We consider 10 crystals of three elements. Their minimum direct gaps, given in the table, are results of HSE06@PBE calculations carried out in GPAW. All structures entered the calculations in the form obtained from an earlier relaxation with PBEsol. It should be kept in mind that the mean atomic mass follows from the formula alone and is not a computed result.

```json
[
  {"crystal": "BaCa2Sb2 (Cmc2_1)", "mean atomic mass (u)": 92, "minimum direct gap (eV)": 1.05},
  {"crystal": "AlGa2Sb3 (Imm2)", "mean atomic mass (u)": 89, "minimum direct gap (eV)": 1.14},
  {"crystal": "WBi2O6 (Cmce)", "mean atomic mass (u)": 78, "minimum direct gap (eV)": 2.08},
  {"crystal": "PbGeO3 (C2/m)", "mean atomic mass (u)": 66, "minimum direct gap (eV)": 2.33},
  {"crystal": "Si2PbC3 (P6_3mc)", "mean atomic mass (u)": 50, "minimum direct gap (eV)": 2.03},
  {"crystal": "HfSi2N4 (P2_1/m)", "mean atomic mass (u)": 42, "minimum direct gap (eV)": 3.61},
  {"crystal": "Li2SnCl6 (Fm-3m)", "mean atomic mass (u)": 38, "minimum direct gap (eV)": 3.54},
  {"crystal": "CdAl2O4 (spinel)", "mean atomic mass (u)": 33, "minimum direct gap (eV)": 4.41},
  {"crystal": "Si5PbN8 (Pm)", "mean atomic mass (u)": 33, "minimum direct gap (eV)": 3.02},
  {"crystal": "Al4GeO8 (C2/m)", "mean atomic mass (u)": 24, "minimum direct gap (eV)": 5.87}
]
```

The largest minimum direct gap in the table belongs to Al4GeO8 (5.87 eV), the smallest to BaCa2Sb2 (1.05 eV). A larger minimum direct gap is generally accompanied by a lower mean atomic mass in this table. Consider, as a counterexample, HfSi2N4 and Si5PbN8. The minimum direct gap is 3.61 eV for HfSi2N4 and 3.02 eV for Si5PbN8, whereas the mean atomic mass is 42 u and 33 u, so the mean atomic mass of HfSi2N4 is higher despite its larger minimum direct gap.